Using PBE as implemented in GPAW, the work function and net spin moment per atom were computed for 10 films with (110) faces. The table summarizes these values.

| crystal | crystal structure | film | work function (eV) | net moment per atom (μB) |
|---|---|---|---|---|
| MnNi2(110) | – | 8 Å, Ni at the surface | 4.456 | 1.58 |
| TiFe2Co3(110) | – | 12 Å, Ti at the surface | 4.217 | 1.51 |
| Hf2Fe3Co5(110) | – | 10 Å, Hf at the surface | 3.708 | 1.35 |
| FeCo2Si(110) | Heusler | 4.0 Å | 4.742 | 1.27 |
| Co2RhRu(110) | P4/mmm | 7.4 Å | 4.828 | 0.80 |
| FeCu3(110) | P4/mmm | 7.2 Å | 4.432 | 0.69 |
| TiTa(110) | – | 9 Å, Ti at the surface | 3.979 | 0.48 |
| TiAlCo2(110) | – | 8 Å, Al at the surface | 4.715 | 0.23 |
| TiFe2Mo(110) | P4/mmm | 4.2 Å | 4.375 | 0.14 |
| TiCo(110) | CsCl type | 4.2 Å | 4.042 | 0.00 |

In this set, MnNi2(110) stands at the top in net spin moment per atom, with 1.58 μB, and TiCo(110) at the bottom, with 0.00 μB. Sorting the crystals by net spin moment per atom reveals no consistent pattern in their work function.